The unnamed code was used with r2SCAN for all entries. The table holds change in volume per atom and distance to the site's neighbours. It covers 13 point defects in crystals that contain niobium.

```
crystal,crystal structure,defect,change in volume (%),mean distance to neighbours (Å)
Nb3Pt,Pm-3n,25% Ni,-1.361,2.8332
HfNbW2C3,R3m,"Ti-doped, cell of 28 atoms",-0.348,2.1533
NbAu2,P6/mmm,3.12% Pt,-0.225,2.8428
TaNbC2,R-3m,"N-doped, cell of 28 atoms",-0.203,2.2958
Hf5NbC6,P-3m1,"Ta-doped, cell of 48 atoms",-0.064,2.2580
LaNbO4,I4_1/a,"Re-doped, cell of 48 atoms",-0.012,1.8534
Nb2C,CdI2 type,"B-doped, −1% biaxial strain in the (0001) plane, cell of 27 atoms",0.219,2.2137
Nb3Si,Pm-3n,"As-doped, cell of 32 atoms",0.223,2.8727
NbAlCo2,Heusler,"Ni-doped, cell of 32 atoms",0.359,2.5887
TiNbAl6,Cmmm,2.78% Sn,0.834,2.8845
NbB2,P6/mmm,2.78% Al,2.056,1.9978
Nb2AlC,P6_3/mmc,25% Sn,2.423,3.0649
Nb2Si3C5,P3m1,16.7% Sb,11.326,2.4134
```

Compare the change in volume per atom with the distance to the site's neighbours. No clear pattern appears. The mean distance to the site's neighbours is 2.8460 Å for the 3 crystals that contain aluminium. It is 2.3734 Å for the remaining ones.

Nb2AlC with 25% Sn has the largest distance to the site's neighbours in the table, at 3.0649 Å. Re-doped LaNbO4 has the smallest, at 1.8534 Å. B-doped Nb2C and As-doped Nb3Si have nearly the same change in volume per atom: 0.219 % and 0.223 %. Their distance to the site's neighbours differs clearly: 2.2137 Å and 2.8727 Å.